For 20 crystals of three elements we calculated the band gaps with HSE06@PBE, using GPAW, and the results are collected in the table below. Before the calculations, the structures were relaxed with a different method, PBE. Unlike the other columns, the mean atomic mass comes straight from the chemical formula and was not calculated.

```
crystal,structure,mean atomic mass (u),band gap (eV)
OsTeSe,Pmn2_1,132,1.176
LiMgF3,Cmcm,18,9.278
CsAu3Se2,P-3m1,147,2.832
Zr3HfO8,Amm2,48,6.148
NaLiCl2,R-3m,25,6.719
Hf3Ge3N8,P-6,62,2.754
Au2SiS3,Cc,86,2.214
Ge3SnO8,Cmmm,39,2.572
SiGeO4,P-3m1,27,5.617
BaGa2As2,P2_1/c,85,1.639
CsAgF2,P4/mmm,70,3.464
Li5NCl2,P2/m,15,3.100
KBiO2,C2/c,70,2.888
GeSn3O8,C2/m,46,2.314
Zn3TeSe2,Imm2,80,1.813
Si3Ge3N8,Imm2,30,3.263
BaMgS2,R-3m,56,2.945
Ca3PbF8,P4/mmm,40,6.045
W3SeO12,Pmm2,51,2.155
MgSiO3,C2/c,20,6.329
```

As a rule, though not in every case, the crystals with a larger band gap are those with a lower mean atomic mass. A counterexample is CsAgF2, whose band gap (3.464 eV) is larger than that of Ge3SnO8 (2.572 eV) but whose mean atomic mass (70 u) is higher than the value for Ge3SnO8 (39 u). A similar band gap, 2.832 eV for CsAu3Se2 and 2.888 eV for KBiO2, does not mean a similar mean atomic mass here: the values are 147 u and 70 u.